Calculations with PBEsol in SIESTA supplied the maximum gap near the Fermi level and maximum atomic spin moment shown below for 12 point defects in crystals that contain germanium.

```
crystal    crystal structure                                                                  defect  max. gap near the Fermi level (eV)  max. spin moment of an atom (μB)
GeSnO4                  Cmmm                                               N-doped, cell of 24 atoms                               0.789                              0.76
Si2GeN4               P2_1/m                                                                  25% Sb                               0.790                              0.36
Ge3N4                 P6_3/m                                               C-doped, cell of 42 atoms                               0.821                              0.56
Mg2GeSnN4                 Pc                                            Sn vacancy, cell of 31 atoms                               1.062                              0.84
Ge2N2O                Cmc2_1                                             N vacancy, cell of 29 atoms                               1.211                              0.23
Ge2SiN4                   Cc                                            Si vacancy, cell of 27 atoms                               1.786                              0.60
Si3GeO8                   C2                                              Ag-doped, cell of 24 atoms                               2.071                              0.19
K4PtGeF12              P-3m1                                        F interstitial, cell of 37 atoms                               2.285                              0.48
MgGeO3                  C2/m                                                                16.7% In                               2.456                              0.39
SiGeN2O                   Cm  Ge vacancy, −2.25% biaxial strain in the (100) plane, cell of 29 atoms                               2.801                              0.77
Hf3GeO8                P-4m2                              Hf vacancy (site 2 of 2), cell of 23 atoms                               3.328                              0.58
TiGeO4                 F-43m                                            Ge vacancy, cell of 23 atoms                               3.670                              0.88
```

The maximum atomic spin moment and the maximum gap near the Fermi level show no clear relation in this table. In this table the largest maximum atomic spin moment belongs to the Ge vacancy in TiGeO4 (0.88 μB) and the smallest to Ag-doped Si3GeO8 (0.19 μB). Close agreement in maximum atomic spin moment between N-doped GeSnO4 and the Ge vacancy in SiGeN2O (0.76 μB against 0.77 μB) is not matched in maximum gap near the Fermi level, where the values are 0.789 eV and 2.801 eV.